### Maximum zone-centre phonon frequency without LO shift, density and lattice parameter a for crystals of space group I-4m2 that contain tellurium

The table below lists the maximum zone-centre phonon frequency without LO shift, density and lattice parameter a of 7 crystals of space group I-4m2 that contain tellurium, calculated with LDA in SIESTA 5.4.2.

| crystal | max. phonon at Γ, no LO shift (cm⁻¹) | density (g/cm³) | a (Å) |
|---|---|---|---|
| Sc2GeTe4 | 219.79 | 5.781 | 5.80 |
| Al2CuAsTe2 | 373.05 | 4.944 | 4.13 |
| MgScTe2I | 290.71 | 4.615 | 4.27 |
| Zn2CdTe3 | 203.26 | 6.053 | 4.32 |
| Mg5TeSe4 | 333.10 | 3.471 | 4.25 |
| Cd3Te2Se | 189.27 | 5.957 | 4.47 |
| Mg3Te2Se | 306.41 | 3.699 | 4.44 |

Of all entries, Sc2GeTe4 has the largest lattice parameter a (5.80 Å) and Al2CuAsTe2 the smallest (4.13 Å). Crystals with a larger lattice parameter a mostly have a lower maximum zone-centre phonon frequency without LO shift. For Sc2GeTe4 and Zn2CdTe3, the tendency is reversed. Although Sc2GeTe4 has the larger lattice parameter a (5.80 Å against 4.32 Å), its maximum zone-centre phonon frequency without LO shift of 219.79 cm⁻¹ is higher than that of Zn2CdTe3, 203.26 cm⁻¹. For Cd3Te2Se and Mg3Te2Se, the lattice parameter a is nearly identical (4.47 Å, 4.44 Å), while the maximum zone-centre phonon frequency without LO shift is 189.27 cm⁻¹ and 306.41 cm⁻¹ respectively.